Point defects in crystals that contain selenium: calculated maximum shift of a host atom and gap between filled and empty levels

We calculated the maximum shift of a host atom and gap between filled and empty levels of 12 point defects in crystals that contain selenium with PBEsol, using GPAW, and the results are collected in the table.

<table>
<tr><th>crystal</th><th>crystal structure</th><th>defect</th><th>max. shift of a host atom (Å)</th><th>gap between filled and empty levels (eV)</th></tr>
<tr><td>SnSeS</td><td>–</td><td>Sn vacancy, sheet, cell of 35 atoms</td><td>2.48</td><td>0.00</td></tr>
<tr><td>Zn3SeS2</td><td>I-4m2</td><td>Se vacancy, −1.5% biaxial strain in the (001) plane, cell of 29 atoms</td><td>0.68</td><td>1.86</td></tr>
<tr><td>W2SnSe2S4</td><td>–</td><td>Sn-on-Se antisite (8-fold site), sheet, cell of 27 atoms</td><td>0.62</td><td>0.22</td></tr>
<tr><td>GaCuSeS</td><td>I2_12_12_1</td><td>Ga-on-S antisite, cell of 32 atoms</td><td>0.41</td><td>0.00</td></tr>
<tr><td>Ga6TeSe5</td><td>–</td><td>Se vacancy (site 3 of 3), sheet, cell of 35 atoms</td><td>0.33</td><td>0.80</td></tr>
<tr><td>ZnSe</td><td>wurtzite</td><td>H interstitial, cell of 37 atoms</td><td>0.19</td><td>0.38</td></tr>
<tr><td>GeSb2Te2Se2</td><td>–</td><td>Ge-on-Se antisite (next to 3 Sb), sheet, cell of 28 atoms</td><td>0.18</td><td>0.00</td></tr>
<tr><td>GeSe</td><td>R3m</td><td>Se-on-Ge antisite, cell of 32 atoms</td><td>0.18</td><td>0.00</td></tr>
<tr><td>TlBiSe2</td><td>R-3m</td><td>Tl-on-Se antisite, +1.2% biaxial strain in the (0001) plane, cell of 28 atoms</td><td>0.13</td><td>0.00</td></tr>
<tr><td>Ge6TeSe2S3</td><td>P3m1</td><td>Te-on-Se antisite (site 1 of 2), cell of 36 atoms</td><td>0.13</td><td>0.25</td></tr>
<tr><td>Mo4Se7S</td><td>–</td><td>Se vacancy (site 1 of 3), sheet, cell of 35 atoms</td><td>0.10</td><td>1.09</td></tr>
<tr><td>LiAsSe2</td><td>C2/m</td><td>Li vacancy, cell of 31 atoms</td><td>0.07</td><td>0.00</td></tr>
</table>

The maximum shift of a host atom spans from 0.07 Å for the Li vacancy in LiAsSe2 up to 2.48 Å for the Sn vacancy in SnSeS. Between the maximum shift of a host atom and the gap between filled and empty levels there is no clear relation in this table.